Using r2SCAN+rVV10 in the unnamed plane-wave code, I worked out the maximum shift of a host atom and defect formation energy for 10 point defects in crystals that contain barium, and these calculated values make up the table below.

```
crystal      crystal structure                                               defect  max. shift of a host atom (Å)  defect formation energy (eV)
Ba2ScPbO6                Fm-3m                     C interstitial, cell of 31 atoms                          0.978                        −2.942
BaO2                      Pnma            O vacancy (site 1 of 2), cell of 23 atoms                          1.106                         0.790
BaSi2                CdI2 type                    Ni interstitial, cell of 55 atoms                          0.602                         0.858
BaSnP2O8                  C2/m            O vacancy (site 2 of 3), cell of 35 atoms                          0.303                         4.274
Ba3SrMo4O16                 P1           O vacancy (site 2 of 16), cell of 23 atoms                          0.269                         5.348
BaTi2PbO6                 Imm2            O vacancy (site 3 of 3), cell of 29 atoms                          0.129                         5.751
BaAlGeF                 P4/nmm                          F vacancy, cell of 31 atoms                          0.179                         5.950
Ba3Nb2ZnO9               P-3m1  O vacancy (next to 1 Nb and 1 Zn), cell of 29 atoms                          0.592                         6.054
BaAg2O2               I4_1/amd                         Ba vacancy, cell of 29 atoms                          0.474                         7.244
Ba2ZrTiO6                Fm-3m                         Zr vacancy, cell of 39 atoms                          0.120                        16.759
```

Of the crystals in the table, the O vacancy in BaO2 has the largest maximum shift of a host atom (1.106 Å) and the Zr vacancy in Ba2ZrTiO6 has the smallest maximum shift of a host atom (0.120 Å). There is a general tendency for the maximum shift of a host atom to be smaller where the defect formation energy is higher.

The O vacancy in Ba3Nb2ZnO9 goes against this. Its defect formation energy is higher than that of the O vacancy in Ba3SrMo4O16 (6.054 eV against 5.348 eV), yet its maximum shift of a host atom is larger (0.592 Å against 0.269 Å). The F vacancy in BaAlGeF and the O vacancy in Ba3Nb2ZnO9 have almost the same defect formation energy (5.950 eV and 6.054 eV), but their maximum shift of a host atom differs clearly, at 0.179 Å and 0.592 Å. All defects considered here are neutral, and the energies refer to exchanging atoms with the pure elements.